Calculated longitudinal speed of sound, lattice parameter c, mean nearest-neighbour distance and heat capacity at 300 K (method PBEsol, code VASP 6.6.1) are tabulated for 8 crystals of space group C2.

```
crystal    longitudinal speed of sound (km/s)  c (Å)  mean nearest-neighbour distance (Å)  isobaric heat capacity at 300 K (J/(K·mol of atoms))
Ta3NbP4                                  6.13  4.684                               2.5122                                                 21.58
TeSe5                                    3.19  7.111                               2.4873                                                 24.66
TaNb3P4                                  6.87  4.692                               2.5141                                                 21.45
Ta4AsP3                                  5.68  4.728                               2.5189                                                 22.13
ScInSi2O7                                7.77  4.717                               1.7202                                                 17.04
LaYNb2O8                                 6.19  5.107                               1.9633                                                 19.54
Ta4As3P                                  5.32  4.814                               2.5591                                                 22.97
YScSi2O7                                 7.92  4.695                               1.7308                                                 17.04
```

Averaged over the 3 crystals that contain oxygen, the heat capacity at 300 K is 17.87 J/(K·mol of atoms), against 22.56 J/(K·mol of atoms) for the rest. Crystals with a higher heat capacity at 300 K tend to have a lower longitudinal speed of sound. Compare TaNb3P4 and LaYNb2O8: heat capacity at 300 K 21.45 J/(K·mol of atoms) and 19.54 J/(K·mol of atoms), longitudinal speed of sound 6.87 km/s and 6.19 km/s. Despite the higher heat capacity at 300 K, TaNb3P4 has the higher longitudinal speed of sound.